### Computed electron affinity, ionisation energy and band gap of sheets that contain bismuth

Below are 15 sheets that contain bismuth with their electron affinity, ionisation energy and band gap. Each value was calculated in VASP with r2SCAN+D3(BJ).

```
crystal                          form  electron affinity (eV)  ionisation energy (eV)  band gap (eV)
BiIO                         2 layers                   4.663                    6.58           1.92
LuBiS2O                  single layer                   3.897                    4.89           0.99
BiSbTeSe2     turned 180°, Se over Se                   4.659                    5.69           1.03
Bi2S3                        2 layers                   5.229                    6.36           1.13
Bi2TeSe2      turned 180°, Se over Se                   4.688                    5.98           1.30
Bi2Sb4Te3Se6             single layer                   4.620                    5.61           0.99
BiSb3Te3Se3                  2 layers                   4.597                    5.13           0.54
Bi2Te2Se                     3 layers                   4.571                    5.28           0.71
Bi4Sb2Te9                single layer                   4.303                    5.31           1.01
BiSbI6                       2 layers                   3.931                    6.35           2.41
Bi3SbTe6                 single layer                   4.270                    5.41           1.14
SrBiS2F                      2 layers                   4.364                    5.28           0.92
MnBi2Te4                     2 layers                   3.985                    4.96           0.98
BiSb5Te9                 single layer                   4.213                    5.14           0.92
Bi2Te2S           parallel, Te over S                   4.501                    5.42           0.91
```

The table shows a trend. Where the ionisation energy is higher, the band gap is mostly larger. Compare Bi2Te2Se and LuBiS2O. Bi2Te2Se has the higher ionisation energy, 5.28 eV against 4.89 eV. But its band gap is smaller, 0.71 eV against 0.99 eV. BiSbI6 has the largest band gap in the table, 2.41 eV. BiSb3Te3Se3 has the smallest band gap, 0.54 eV.